Bulk modulus and mean nearest-neighbour distance computed for crystals of space group C2/m

For 12 crystals of space group C2/m, bulk modulus and mean nearest-neighbour distance were calculated with PET-MAD-S 1.6+D3(BJ) using UPET 0.3.1 and are tabulated below.

| crystal | bulk modulus (GPa) | mean nearest-neighbour distance (Å) |
|---|---|---|
| Sc5AlN6 | 212.40 | 2.1687 |
| Sc5GaN6 | 208.64 | 2.1932 |
| Sc4InN5 | 195.82 | 2.2170 |
| Sc5InN6 | 198.76 | 2.2257 |
| YSc2InN4 | 178.87 | 2.2676 |
| RbK5F6 | 36.43 | 2.6270 |
| Sn2Se3S | 36.23 | 2.6374 |
| InSe | 29.13 | 2.6712 |
| Rb5KF6 | 33.86 | 2.7304 |
| AsPTe3 | 36.37 | 2.7700 |
| Bi2Sb2Se5S | 37.66 | 2.8210 |
| Bi4Sb2Te9 | 28.10 | 3.0485 |

The bulk modulus is highest for Sc5AlN6 (212.40 GPa) and lowest for Bi4Sb2Te9 (28.10 GPa). In most cases a crystal with a higher bulk modulus has a smaller mean nearest-neighbour distance. Compared with Sn2Se3S, Bi2Sb2Se5S has the higher bulk modulus (37.66 GPa against 36.23 GPa), yet its mean nearest-neighbour distance of 2.8210 Å is larger than the 2.6374 Å of Sn2Se3S. Another exception: AsPTe3 exceeds InSe in bulk modulus (36.37 GPa against 29.13 GPa), while its mean nearest-neighbour distance of 2.7700 Å is larger than the 2.6712 Å of InSe. Along Sc5AlN6 212.40 GPa, Sc5GaN6 208.64 GPa, Sc5InN6 198.76 GPa, where one element descends its group, the bulk modulus falls steadily. Mean bulk modulus: 198.90 GPa for the 5 crystals that contain scandium, 33.97 GPa for the rest.